## Computed volume per atom and formation energy for a set of crystals of space group Pm

Calculations with SevenNet-0 in SevenNet 0.13.0 supply the volume per atom and formation energy of the 13 crystals of space group Pm shown below.

| crystal | volume per atom (Å³) | formation energy (eV/atom) |
|---|---|---|
| Zr2SiGeO8 | 11.004 | −2.634 |
| Mg6ZnCd3O10 | 10.916 | −2.040 |
| Ga3AlN4 | 11.445 | −0.754 |
| Hf2TiVSi4 | 15.799 | −0.676 |
| NiPt3Si3Ge | 14.911 | −0.601 |
| CoPd2PtSi4 | 14.454 | −0.601 |
| Co2NiPtSi4 | 12.716 | −0.597 |
| Ni3RuSi4 | 12.643 | −0.558 |
| NiPd2PtSi4 | 14.508 | −0.557 |
| TiNiSiGe | 14.637 | −0.475 |
| Ga2In2SbAs3 | 28.078 | −0.230 |
| Ga2In2SbP3 | 25.338 | −0.224 |
| AlBSbAs | 20.551 | 0.086 |

In general, a higher formation energy is accompanied by a larger volume per atom, though the relation is not strict. The tendency does not hold for Ni3RuSi4 and Hf2TiVSi4. With a formation energy of −0.558 eV/atom, Ni3RuSi4 lies above Hf2TiVSi4 at −0.676 eV/atom, yet the volume per atom of Ni3RuSi4 is smaller, with 12.643 Å³ against 15.799 Å³. At the upper end of the range in formation energy stands AlBSbAs, with 0.086 eV/atom. At the lower end stands Zr2SiGeO8, with −2.634 eV/atom.

The present calculations say nothing about whether each of these crystals can be made, and a number of them remain hypothetical.